A table of bulk modulus, elastic constant C44 and elastic constant C13 for crystals of space group P3m1

For 17 crystals of space group P3m1, the bulk modulus, elastic constant C44 and elastic constant C13 were calculated with PBEsol. The calculations were done in VASP. The table shows the results.

<table>
<tr><th>crystal</th><th>bulk modulus (GPa)</th><th>C44 (GPa)</th><th>C13 (GPa)</th></tr>
<tr><td>Mg2ZnCdTe4</td><td>40.0</td><td>11</td><td>27.0</td></tr>
<tr><td>Mg2AsCl</td><td>46.5</td><td>6</td><td>23.8</td></tr>
<tr><td>In4Sb2AsP</td><td>49.4</td><td>19</td><td>28.0</td></tr>
<tr><td>CdSn2Te2Se</td><td>52.7</td><td>26</td><td>43.1</td></tr>
<tr><td>BeCd2Se3</td><td>56.1</td><td>16</td><td>41.5</td></tr>
<tr><td>MgCd2SeS2</td><td>56.4</td><td>14</td><td>39.7</td></tr>
<tr><td>Cd3HgSeS3</td><td>58.5</td><td>14</td><td>42.8</td></tr>
<tr><td>Sc3GaAs4</td><td>62.3</td><td>15</td><td>30.7</td></tr>
<tr><td>AlIn5As3P3</td><td>63.7</td><td>27</td><td>35.8</td></tr>
<tr><td>AlGaIn2P4</td><td>74.4</td><td>31</td><td>39.1</td></tr>
<tr><td>MgHgO2</td><td>100.2</td><td>11</td><td>84.3</td></tr>
<tr><td>Sc2InN3</td><td>144.2</td><td>37</td><td>94.8</td></tr>
<tr><td>TiNbB</td><td>145.6</td><td>46</td><td>78.6</td></tr>
<tr><td>ZnCuO2</td><td>146.8</td><td>24</td><td>113.1</td></tr>
<tr><td>TiMoGe</td><td>155.8</td><td>42</td><td>134.1</td></tr>
<tr><td>AlSiCN</td><td>209.6</td><td>114</td><td>84.1</td></tr>
<tr><td>Si3GeC4</td><td>212.7</td><td>149</td><td>57.6</td></tr>
</table>

The highest elastic constant C13 in the table belongs to TiMoGe (134.1 GPa). The lowest elastic constant C13 belongs to Mg2AsCl (23.8 GPa). When the bulk modulus is higher, the elastic constant C13 is usually higher too.

Comparing AlIn5As3P3 and CdSn2Te2Se shows an exception. The bulk modulus is higher for AlIn5As3P3 (63.7 GPa) than for CdSn2Te2Se (52.7 GPa). The elastic constant C13, however, is lower for AlIn5As3P3 (35.8 GPa) than for CdSn2Te2Se (43.1 GPa). The mean elastic constant C13 differs between two groups. It is 29.6 GPa for the 4 crystals that contain arsenic. It is 67.7 GPa for the others.